This table covers 15 crystals that contain tellurium. The columns give shear modulus and elastic constant C11, calculated with PBEsol in the unnamed code.

\begin{tabular}{lrr}
\hline
crystal & shear modulus (GPa) & C11 (GPa) \\
\hline
Nb3Te4 (P6\_3/m) & 43.77 & 106 \\
Zn5TeSeS3 (R3m) & 30.14 & 111 \\
Zn6TeSe5 (P3m1) & 27.12 & 100 \\
Zn5Te2Se3 (R3m) & 26.43 & 99 \\
Zn2TeSe (I-42d) & 26.30 & 79 \\
Cd2TeSe (R-3m) & 25.22 & 93 \\
Zn4CdTeSe4 (R3m) & 22.85 & 91 \\
MgZn5Te5S (P3m1) & 19.98 & 77 \\
Cr2CdTe4 (spinel) & 19.92 & 78 \\
ZnHgTeSe (P3m1) & 16.59 & 66 \\
CdAg2SiTe4 (I-42m) & 15.05 & 61 \\
Cd4TeSe3 (P3m1) & 13.95 & 68 \\
MgCd5Te3Se3 (P3m1) & 13.86 & 65 \\
RbGaTe2 (P6\_3/mmc) & 10.73 & 45 \\
RbTlTe2 (P6\_3/mmc) & 5.36 & 31 \\
\hline
\end{tabular}

Crystals with a higher shear modulus mostly have a higher elastic constant C11 as well. Nb3Te4 does not follow this. Its shear modulus is higher than that of Zn5TeSeS3, 43.77 GPa against 30.14 GPa. Yet its elastic constant C11 is lower: 106 GPa against 111 GPa. The shear modulus is highest for Nb3Te4 (43.77 GPa) and lowest for RbTlTe2 (5.36 GPa). The calculations say nothing about whether each crystal can be made. Some of them exist only on paper.